I ran PBEsol calculations in VASP for 15 nickel-doped crystals that contain oxygen, and the table gives their distance to the site's neighbours and change in volume per atom.

```
crystal,crystal structure,defect,mean distance to neighbours (Å),change in volume (%)
NaRhO2,R-3m,"Ni-doped, +0.75% biaxial strain in the (0001) plane, cell of 28 atoms",2.090,-0.107
Ru2BiAsO6,R3,"Ni-doped, cell of 30 atoms",2.085,1.282
ZrO2,P2_1/c,"Ni-doped, cell of 24 atoms",2.084,-2.273
TiMnO3,R3c,"Ni-doped, cell of 40 atoms",2.068,-0.797
NaFeO2,C2/m,"Ni-doped, cell of 32 atoms",2.067,-1.065
BiFeO3,R3c,"Ni-doped, cell of 30 atoms",2.021,-1.524
MgCr2O4,I4_1/amd,"Ni-doped, cell of 28 atoms",2.021,-0.312
ZnGa4CdO8,F-43m,"Ni-doped, cell of 28 atoms",1.974,-0.802
Ba2TiSnO6,P4mm,"Ni-doped, cell of 40 atoms",1.958,-2.695
ZnCdO2,P3m1,"Ni-doped, cell of 36 atoms",1.948,-0.289
MgZn3O4,I-42m,"Ni-doped, cell of 32 atoms",1.947,-0.247
MgZn2O3,P3m1,"Ni-doped, cell of 36 atoms",1.946,-0.183
Ba2SrTi3O9,P4mm,"Ni-doped, cell of 30 atoms",1.924,-2.358
LaCuO2,R-3m,"Ni-doped, cell of 32 atoms",1.760,-0.102
ScBO3,R-3c,"Ni-doped, cell of 40 atoms",1.738,2.184
```

In this set, Ni-doped ScBO3 has the largest change in volume per atom and Ni-doped Ba2TiSnO6 the smallest change in volume per atom, with values of 2.184 % and −2.695 %. The change in volume per atom does not follow the distance to the site's neighbours in any clear way here. I split the table into the 3 crystals that contain titanium and the others. The mean change in volume per atom is −1.950 % in the first group and −0.286 % in the second. The distance to the site's neighbours hardly differs between Ni-doped Ba2TiSnO6 (1.958 Å) and Ni-doped MgZn2O3 (1.946 Å), while the change in volume per atom does: −2.695 % against −0.183 %.